Values of band gaps for crystals of space group C2/m that contain sulfur

For 8 crystals of space group C2/m that contain sulfur, the band gaps were computed with r2SCAN+rVV10 using VASP, and the results are given in the table. For the relaxation of the structures, which was done first, PBE+D3(BJ) was used. As a quantity determined by the formula, the mean atomic mass is not among the calculated results.

```
crystal	band gap (eV)	mean atomic mass (u)
Hg3Bi2S2Cl8	3.304	91
Cd3Bi2S2Cl8	2.981	74
Zn3Bi2S2Cl8	2.972	64
Sn2Se3S	0.774	84
TiPtSe2S2	0.000	78
NbMoS4	0.000	53
PdPtS2	0.000	91
Hf2VS6	0.000	67
```

No clear relation between the mean atomic mass and the band gap is apparent in this table. The 3 crystals that contain chlorine have a mean band gap of 3.086 eV, compared with 0.155 eV for the rest.